The table below lists the work function, surface energy and density of states near the Fermi level of 10 films with (11-20) faces that contain molybdenum, calculated with r2SCAN in VASP.

```
crystal,crystal structure,film,work function (eV),surface energy (J/m²),DOS within 0.2 eV of the Fermi level (states/eV per atom)
LiMoC2(11-20),R-3m,6.1 Å,4.6,0.97,0.2
NaMoO2(11-20),R-3m,7.1 Å,2.5,1.27,0.2
Ni2MoSi3(11-20),R3m,7.5 Å,4.7,1.92,0.6
WMoN2(11-20),P-6m2,8.5 Å,4.4,1.94,0.4
MoSiC2(11-20),P3m1,4.6 Å,4.6,2.02,0.4
Mo2O3(11-20),R-3c,9.3 Å,4.0,2.15,0.3
HfMoN2(11-20),P-6m2,7.3 Å,4.1,2.38,0.6
MoP(11-20),WC type,9.6 Å,4.6,2.58,0.8
RuMo(11-20),WC type,6.8 Å,4.1,2.79,1.1
WMoC2(11-20),P-6m2,4.3 Å,4.4,3.80,0.6
```

As a rule, the higher the density of states near the Fermi level, the higher the surface energy, though not without exceptions. An exception is Ni2MoSi3(11-20): its density of states near the Fermi level is higher than that of Mo2O3(11-20) (0.6 states/eV per atom against 0.3 states/eV per atom), yet its surface energy is lower (1.92 J/m² against 2.15 J/m²). The highest surface energy in the table belongs to WMoC2(11-20) (3.80 J/m²), the lowest to LiMoC2(11-20) (0.97 J/m²).